**Crystals of space group P3m1 and their density and mean nearest-neighbour distance**

For 12 crystals of space group P3m1, the density and mean nearest-neighbour distance were calculated with optPBE-vdW using VASP and are given below. The mean atomic mass listed in the table is obtained from the formula alone.

```
crystal     density (g/cm³)  mean nearest-neighbour distance (Å)  mean atomic mass (u)
AlB2N3                3.321                                 1.60                    15
Mg2ZnCdO4             4.496                                 2.02                    36
ZnS                   3.959                                 2.37                    49
Al3NiCuRu             6.419                                 2.54                    51
Ru2SiGe               9.290                                 2.56                    76
SiGe3Sn2              4.860                                 2.58                    81
ZnBeTe2               5.175                                 2.53                    82
MgZnTe2               4.438                                 2.73                    86
ScInGe2Te5            5.732                                 2.95                   105
ScGe2SbTe5            5.764                                 2.96                   106
ZnCdTe2               5.406                                 2.74                   108
ScGe2BiTe5            6.169                                 2.98                   115
```

Crystals with a larger mean nearest-neighbour distance tend to have a higher mean atomic mass as well. An exception is formed by Ru2SiGe and ZnBeTe2: Ru2SiGe has the larger mean nearest-neighbour distance (2.56 Å against 2.53 Å), yet its mean atomic mass is lower (76 u against 82 u).